## Survey of crystals of space group I-4 that contain oxygen: density and band gap

Calculations with PBEsol in GPAW 26.7.0 give the density and band gap of the 7 crystals of space group I-4 that contain oxygen listed below.

```
crystal     density (g/cm³)  band gap (eV)
BaSrWMoO8               5.7            3.9
BaMgWMoO8               5.7            3.2
WPb2TeO8                8.0            2.3
BaZrHfPbO6              8.3            3.3
TiGeO4                  2.5            3.9
BaCaWMoO8               5.5            3.7
GeCO4                   3.7            4.4
```

There is a tendency for the density to be lower in crystals whose band gap is larger. The tendency does not hold for BaSrWMoO8 and BaCaWMoO8. The band gap of BaSrWMoO8 is larger (3.9 eV against 3.7 eV), but its density is higher (5.7 g/cm³ against 5.5 g/cm³). In the series BaMgWMoO8 5.7 g/cm³, BaCaWMoO8 5.5 g/cm³, BaSrWMoO8 5.7 g/cm³, only one element changes, moving down its group, yet the density goes up at some steps and down at others.